Calculations with SevenNet-l3i5 in SevenNet 0.13.0 supplied the formation energy and lattice parameter a shown below for 9 crystals of space group P-62m that contain nitrogen. The column of mean atomic mass is fixed by the formula of each crystal and is not a computed result.

| crystal | mean atomic mass (u) | formation energy (eV/atom) | a (Å) |
|---|---|---|---|
| Cr2MoN3 | 40.33 | -0.4559 | 4.8113 |
| Ti2Ta4C3N3 | 74.80 | -0.7866 | 5.1706 |
| Ta4V2C3N3 | 75.31 | -0.6464 | 5.0485 |
| Ta4Nb2C3N3 | 82.31 | -0.6350 | 5.2184 |
| Ta4Ru2C3N3 | 83.67 | -0.4084 | 5.1357 |
| Ta5VN6 | 86.64 | -1.1855 | 5.1868 |
| Ta5NbN6 | 90.14 | -1.1879 | 5.2414 |
| HfTa5N6 | 97.27 | -1.2473 | 5.2722 |
| W6P5N | 105.99 | -0.2960 | 5.4335 |

As a rule, though not without exceptions, the crystals whose mean atomic mass is higher also have the larger lattice parameter a. Compared with Ti2Ta4C3N3, Ta4V2C3N3 has the higher mean atomic mass (75.31 u against 74.80 u) and yet the smaller lattice parameter a (5.0485 Å against 5.1706 Å).